Calculated values (PET-OMat-S, UPET) of the elastic constant C44, elastic constant C12, minimum optical phonon frequency and maximum zone-centre phonon frequency without LO shift for 17 crystals that contain carbon follow.

```
crystal	C44 (GPa)	C12 (GPa)	min. optical phonon at Γ (cm⁻¹)	max. phonon at Γ, no LO shift (cm⁻¹)
WC (WC type)	252	202	565.93	613
TaC (WC type)	78	168	413.71	493
Zr2CN (P4/mmm)	146	149	211.73	521
LiAlC2O6 (R-3)	20	41	204.67	1412
VAlC2 (R3m)	51	131	189.72	802
ZrMoCN (P3m1)	110	165	152.37	705
Hf4CN2 (I4/mmm)	115	117	123.45	642
Sc6Al2CN (Fm-3m)	83	43	109.17	528
Cd2Fe3Co3C2 (P4mm)	68	113	107.03	606
Si6SnC (R3m)	47	62	104.45	567
TaNb2C3 (P-6m2)	50	176	92.12	621
Ti4ZnSiC2 (P-6m2)	73	86	90.25	633
Ti3V3Tl2C2 (P-4m2)	47	103	86.15	684
ScTiInC (P-6m2)	53	68	56.10	524
Si7Ge4C3 (R3m)	51	47	49.77	785
Ge2SnPb3C2 (P3m1)	26	31	32.03	449
Na6SeC (R-3m)	4	10	-39.71	397
```

As a rule, a higher elastic constant C12 goes with a higher elastic constant C44, though not in every case. Compare TaNb2C3 with Sc6Al2CN: elastic constant C12 176 GPa against 43 GPa, elastic constant C44 50 GPa against 83 GPa. The elastic constant C12 of TaNb2C3 is higher, yet its elastic constant C44 is lower. The trend fails for VAlC2 and Ti4ZnSiC2 as well: although VAlC2 has the higher elastic constant C12 of the two (131 GPa, compared with 86 GPa for Ti4ZnSiC2), its elastic constant C44 of 51 GPa is lower than the 73 GPa of Ti4ZnSiC2. Of all entries, WC has the highest elastic constant C12, at 202 GPa, and Na6SeC the lowest, at 10 GPa. In the table, a negative phonon frequency stands for an imaginary one, and any imaginary frequency means the structure is unstable as given.